Results for crystals of space group P-4m2 that contain oxygen: band gaps

We calculated the band gaps of 7 crystals of space group P-4m2 that contain oxygen with WC, using ABINIT 10.8.3. The values are collected below. Structures come from an earlier relaxation with PBE. The column for mean atomic mass is taken from the formula of each crystal rather than calculated.

| crystal | band gap (eV) | mean atomic mass (u) |
|---|---|---|
| HfTiO4 | 2.34 | 48 |
| HfSnO4 | 1.69 | 60 |
| YTaO4 | 2.35 | 56 |
| HfGeO4 | 0.86 | 53 |
| ZrHfO4 | 4.20 | 56 |
| LaTaO4 | 2.02 | 64 |
| HfSiO4 | 2.06 | 45 |

Knowing the mean atomic mass of a crystal in this table says little about its band gap. Down the group, the band gap goes up at some steps and down at others (HfSiO4 2.06 eV, HfGeO4 0.86 eV, HfSnO4 1.69 eV). The largest band gap in the table belongs to ZrHfO4 (4.20 eV), the smallest to HfGeO4 (0.86 eV).